# Computed outward shift of the neighbours, maximum gap near the Fermi level and maximum shift of a host atom for a set of aluminium vacancies in crystals that contain arsenic

Using VASP 6.6.1, we computed the outward shift of the neighbours, maximum gap near the Fermi level and maximum shift of a host atom of 14 aluminium vacancies in crystals that contain arsenic at the r2SCAN level. The results are listed in the table.

| crystal | crystal structure | defect | mean outward shift of neighbours (Å) | max. gap near the Fermi level (eV) | max. shift of a host atom (Å) |
|---|---|---|---|---|---|
| Al5AsP4 | Imm2 | Al vacancy (next to 1 As and 3 P), cell of 29 atoms | 0.01 | 0.89 | 0.10 |
| Al6As5P | Pm | Al vacancy (site 2 of 6), cell of 23 atoms | 0.02 | 1.34 | 0.24 |
| AlGaInAs3 | Imm2 | Al vacancy, cell of 29 atoms | −0.18 | 0.82 | 0.25 |
| Al2GaAs3 | P3m1 | Al vacancy (site 1 of 2), cell of 23 atoms | −0.08 | 1.16 | 0.12 |
| Al4As3P | P-43m | Al vacancy, cell of 31 atoms | −0.01 | 0.99 | 0.17 |
| Al6SbAs4P | C222 | Al vacancy (next to 4 As), cell of 23 atoms | 0.03 | 1.13 | 0.12 |
| Al4Ga2As3P3 | Pm | Al vacancy (site 2 of 4), cell of 23 atoms | −0.04 | 1.34 | 0.16 |
| AlGa2As3 | Cmc2_1 | Al vacancy, cell of 23 atoms | −0.08 | 1.01 | 0.18 |
| AlIn2As3 | P3m1 | Al vacancy, cell of 23 atoms | −0.11 | 0.63 | 0.43 |
| Al3SbAs2 | P3m1 | Al vacancy (next to 4 As), cell of 23 atoms | −0.08 | 1.22 | 0.12 |
| Al5SbAs3P | Cm | Al vacancy (next to 1 As, 2 P and 1 Sb), cell of 29 atoms | −0.22 | 0.94 | 0.69 |
| Al2SbAs | R3m | Al vacancy (next to 3 As and 1 Sb), cell of 27 atoms | −0.11 | 1.24 | 0.38 |
| Al2GaIn3As6 | P3m1 | Al vacancy (site 2 of 2), cell of 35 atoms | −0.57 | 0.40 | 2.13 |
| Al4GaSb2As3 | Imm2 | Al vacancy (next to 2 As and 2 Sb), cell of 29 atoms | −0.25 | 0.54 | 0.45 |

The largest maximum shift of a host atom in the table belongs to the Al vacancy in Al2GaIn3As6 (2.13 Å) and the smallest maximum shift of a host atom to the Al vacancy in Al5AsP4 (0.10 Å). A larger outward shift of the neighbours is, for most of the crystals, accompanied by a smaller maximum shift of a host atom. Comparing the Al vacancy in Al6As5P and the Al vacancy in Al2GaAs3 shows a deviation from this behaviour, since the Al vacancy in Al6As5P combines a larger outward shift of the neighbours (0.02 Å against −0.08 Å) with a maximum shift of a host atom that is larger (0.24 Å against 0.12 Å). Another deviation is found when the Al vacancy in Al4As3P is compared with the Al vacancy in Al3SbAs2. The larger outward shift of the neighbours belongs to the Al vacancy in Al4As3P (−0.01 Å, compared with −0.08 Å for the Al vacancy in Al3SbAs2), but the maximum shift of a host atom of the Al vacancy in Al4As3P, 0.17 Å, is larger than that of the Al vacancy in Al3SbAs2, 0.12 Å. For the 3 crystals that contain indium, we obtain a mean maximum shift of a host atom of 0.94 Å, while the rest average 0.25 Å.